The table covers 6 crystals with the rock-salt structure. Its columns give the effective hole mass, volume per atom and effective electron mass, computed with HSE06 in VASP 6.6.1.

| crystal | hole mass (mₑ) | volume per atom (Å³) | electron mass (mₑ) |
|---|---|---|---|
| AlN | 0.558 | 8.2 | 0.38 |
| BaO | 0.952 | 21.1 | 0.49 |
| PbTe | 0.121 | 34.6 | 0.14 |
| SrO | 0.848 | 17.2 | 0.50 |
| PbSe | 0.134 | 29.4 | 0.15 |
| CaO | 0.837 | 13.9 | 0.54 |

Crystals with a larger effective electron mass tend to have a smaller volume per atom. The rule is not strict. Compare SrO and AlN. SrO has the larger effective electron mass, 0.50 mₑ against 0.38 mₑ. But its volume per atom, 17.2 Å³, is larger than the 8.2 Å³ of AlN.